This file covers 9 films that contain magnesium. Their surface energy and mean nearest-neighbour distance are results of calculations with PET-OMat-S+D3(BJ) in UPET, not measured values.

```
crystal	crystal structure	film	surface energy (J/m²)	mean nearest-neighbour distance (Å)
MgSiN2(010)	Pna2_1	9.7 Å	2.438	1.79
MgTa2O6(001)	P4_2/mnm	13.8 Å	2.337	1.94
MgZnO2(010)	Cm	8.1 Å	1.462	1.94
MgTi2O5(001)	Cmcm	5.1 Å	1.459	1.82
MgO(001)	rock salt	8.4 Å	1.368	2.10
CaMgSi(010)	Pnma	6.6 Å	1.263	2.76
MgCd2Se3(100)	I-4m2	8.6 Å	0.503	2.58
Mg4TeSe3(010)	Cm	4.3 Å	0.491	2.55
MgZnCd3Te5(11-20)	R3m	6.8 Å	0.404	2.73
```

Within the table, the surface energy is highest for MgSiN2(010), at 2.438 J/m², and lowest for MgZnCd3Te5(11-20), at 0.404 J/m². In general, a larger mean nearest-neighbour distance is accompanied by a lower surface energy, with some exceptions. The tendency does not hold for CaMgSi(010) and Mg4TeSe3(010). Although the mean nearest-neighbour distance of CaMgSi(010) is larger (2.76 Å compared with 2.55 Å), its surface energy, 1.263 J/m², is higher than that of Mg4TeSe3(010), 0.491 J/m². Although their mean nearest-neighbour distance is almost equal, 2.76 Å for CaMgSi(010) and 2.73 Å for MgZnCd3Te5(11-20), the surface energy differs markedly: 1.263 J/m² against 0.404 J/m².